This table gathers calculated mean nearest-neighbour distance and net spin moment per atom for 12 films with (100) faces. The calculations were done in VASP 6.6.1 with PBEsol.

<table>
<tr><th>crystal</th><th>crystal structure</th><th>film</th><th>mean nearest-neighbour distance (Å)</th><th>net moment per atom (μB)</th></tr>
<tr><td>TiVO4(100)</td><td>P-42_1m</td><td>9.1 Å</td><td>1.8257</td><td>0.2</td></tr>
<tr><td>GaFe2N(100)</td><td>P2_1</td><td>4.1 Å</td><td>1.8956</td><td>1.0</td></tr>
<tr><td>NaNiO2(100)</td><td>C2/m</td><td>10.1 Å</td><td>1.9702</td><td>0.3</td></tr>
<tr><td>TlFeNiS2(100)</td><td>I-4m2</td><td>5.5 Å</td><td>2.2850</td><td>0.1</td></tr>
<tr><td>Fe2Co(100)</td><td>Fmmm</td><td>7.0 Å</td><td>2.3566</td><td>2.4</td></tr>
<tr><td>FeCo(100)</td><td>Cmmm</td><td>8.3 Å</td><td>2.3596</td><td>2.2</td></tr>
<tr><td>LiFeAs(100)</td><td>P4/nmm</td><td>7.5 Å</td><td>2.3861</td><td>0.4</td></tr>
<tr><td>CoCu(100)</td><td>P4/nmm</td><td>5.4 Å</td><td>2.3886</td><td>0.8</td></tr>
<tr><td>FeNi4Pd2(100)</td><td>C2/m</td><td>12.7 Å</td><td>2.4635</td><td>0.9</td></tr>
<tr><td>MnAlGe(100)</td><td>P4/nmm</td><td>9.6 Å</td><td>2.4734</td><td>0.8</td></tr>
<tr><td>CaMnZn2(100)</td><td>P4/nmm</td><td>8.1 Å</td><td>2.4946</td><td>0.0</td></tr>
<tr><td>Mn2Sb(100)</td><td>P4/nmm</td><td>3.9 Å</td><td>2.6285</td><td>2.3</td></tr>
</table>

The net spin moment per atom does not follow the mean nearest-neighbour distance in any obvious direction for this set. Compare Fe2Co(100) and LiFeAs(100). Their mean nearest-neighbour distances are close, at 2.3566 Å and 2.3861 Å, while the net spin moment per atom is 2.4 μB for Fe2Co(100) and 0.4 μB for LiFeAs(100).